The table below gives the calculated effective electron mass and effective hole mass of 7 crystals of three elements, obtained with PBE+D3 in CP2K 2026.2. The mean atomic mass follows from the formula alone and needs no calculation.

```
crystal          electron mass (mₑ)  hole mass (mₑ)  mean atomic mass (u)
Bi4TeS5 (C2/m)                0.193           0.416                112.38
Cd2SeS (P3m1)                 0.084           0.250                 83.96
GaIn2P3 (Imm2)                0.059           0.134                 65.38
AlGa2As3 (Imm2)               0.049           0.117                 65.20
Sn4SeS7 (P3m1)                0.391           0.749                 64.85
Rb5PH2 (P4/mmm)               0.420           0.993                 57.54
GaAlP2 (P-4m2)                0.453           0.271                 39.66
```

On the whole, the effective electron mass is larger where the effective hole mass is larger. Not every pair fits. Sn4SeS7 has an effective hole mass of 0.749 mₑ and GaAlP2 one of 0.271 mₑ, yet the effective electron mass of Sn4SeS7 (0.391 mₑ) is smaller than that of GaAlP2 (0.453 mₑ). The mean effective hole mass is 0.174 mₑ for the 3 crystals that contain gallium and 0.602 mₑ for the others.